For 9 crystals that contain silicon, effective electron mass and minimum direct gap were computed at the PBEsol level using FLEUR MaX-R8.1 and are summarized in the table. All structures had been relaxed with r2SCAN prior to these calculations.

```
crystal,structure,electron mass (mₑ),minimum direct gap (eV)
Ca2SiGeO6,Fm-3m,0.30,2.2
BaSiO3,cubic perovskite,0.23,1.6
Si2SnPbO8,Cmmm,0.22,1.0
Tl2SiF6,Fm-3m,0.53,4.8
SiGe,zinc blende,0.27,1.6
Si2GeSnO8,Cmmm,0.31,2.6
SiSn,zinc blende,0.13,0.6
Al2Si2O7,Fd-3m,0.37,4.2
Sr2SiGeO6,Fm-3m,0.24,1.3
```

Crystals with a larger minimum direct gap tend to have a larger effective electron mass. Compared with Sr2SiGeO6, BaSiO3 has a larger minimum direct gap (1.6 eV against 1.3 eV), while its effective electron mass is smaller (0.23 mₑ against 0.24 mₑ).